Calculated Debye temperature, bulk modulus and density of crystals that contain bismuth

We calculate the Debye temperature, bulk modulus and density of 8 crystals that contain bismuth with PBEsol, using VASP, and collect the results in the table below.

| crystal | elastic Debye temperature (K) | bulk modulus (GPa) | density (g/cm³) |
|---|---|---|---|
| LiBiCl6 (R-3) | 168.5 | 15.00 | 3.625 |
| KNa2Bi (Heusler) | 183.3 | 18.15 | 4.054 |
| Ca3Bi2 (P-3m1) | 169.9 | 32.69 | 5.291 |
| Ga2BiAs (P3m1) | 218.3 | 51.28 | 6.511 |
| La4Bi3Sb (Pm-3m) | 194.1 | 53.92 | 7.782 |
| MgAgBi (half-Heusler) | 176.5 | 59.53 | 7.762 |
| LuBi2IO4 (P4/mmm) | 276.4 | 76.18 | 9.178 |
| Bi2O3 (P-3m1) | 253.5 | 126.48 | 10.205 |

You can see a tendency for the Debye temperature to be higher where the density is higher. Compare Ca3Bi2 and KNa2Bi: the density is 5.291 g/cm³ for Ca3Bi2 and 4.054 g/cm³ for KNa2Bi, while the Debye temperature is 169.9 K and 183.3 K. So Ca3Bi2 has the higher density but a lower Debye temperature.